# Mean nearest-neighbour distance and effective hole mass for a set of sheets that contain tellurium

Below are 7 sheets that contain tellurium. Their mean nearest-neighbour distance and effective hole mass come from r2SCAN+D3(BJ) calculations run in VASP 6.6.1.

| crystal | form | mean nearest-neighbour distance (Å) | hole mass (mₑ) |
|---|---|---|---|
| W2TeSe2S | single layer | 2.502 | 0.5 |
| WMoTeSe3 | single layer | 2.560 | 0.5 |
| CrGeTe3 | single layer | 2.584 | 0.2 |
| In2TeSe | 3 layers | 2.742 | 2.0 |
| Sb4Te2Se3S | single layer | 2.839 | 0.5 |
| HgPbTe2 | 3 layers | 2.890 | 0.6 |
| BiSbTe3 | 2 layers | 3.016 | 0.3 |

The mean nearest-neighbour distances do not follow the effective hole masses in any clear way in these data.